## Calculated maximum atomic spin moment and gap between filled and empty levels of point defects in crystals that contain gallium

We calculated the maximum atomic spin moment and gap between filled and empty levels of 6 point defects in crystals that contain gallium with HSE06@PBE as implemented in GPAW, and the table that follows reports the values obtained. The structures used here were not relaxed in the present calculations but had previously been relaxed with PBE+D3(BJ).

| crystal | crystal structure | defect | max. spin moment of an atom (μB) | gap between filled and empty levels (eV) |
|---|---|---|---|---|
| GaSBr | Pmmn | Te-doped, cell of 24 atoms | 0.338 | 1.083 |
| Ga3InSe2S2 | P3m1 | S-on-In antisite, cell of 32 atoms | 0.294 | 0.925 |
| GaS | P6_3/mmc | S-on-Ga antisite, cell of 32 atoms | 0.278 | 0.876 |
| Ga3InSe3S | P3m1 | Se-on-In antisite, cell of 32 atoms | 0.265 | 0.398 |
| GaInSe2 | P-6m2 | Se-on-Ga antisite, cell of 32 atoms | 0.221 | 0.691 |
| GaBPN | P-6m2 | C-doped, cell of 36 atoms | 0.217 | 0.651 |

- As a rule, though not without exceptions, the crystals with a larger maximum atomic spin moment are also those with a larger gap between filled and empty levels.
- An exception to the trend appears when the Se-on-In antisite in Ga3InSe3S is compared with the Se-on-Ga antisite in GaInSe2. The maximum atomic spin moment of the Se-on-In antisite in Ga3InSe3S, 0.265 μB, is larger than that of the Se-on-Ga antisite in GaInSe2, 0.221 μB, and still its gap between filled and empty levels is smaller, 0.398 eV against 0.691 eV.
- Within the table, Te-doped GaSBr has the largest maximum atomic spin moment, at 0.338 μB, while C-doped GaBPN has the smallest, at 0.217 μB.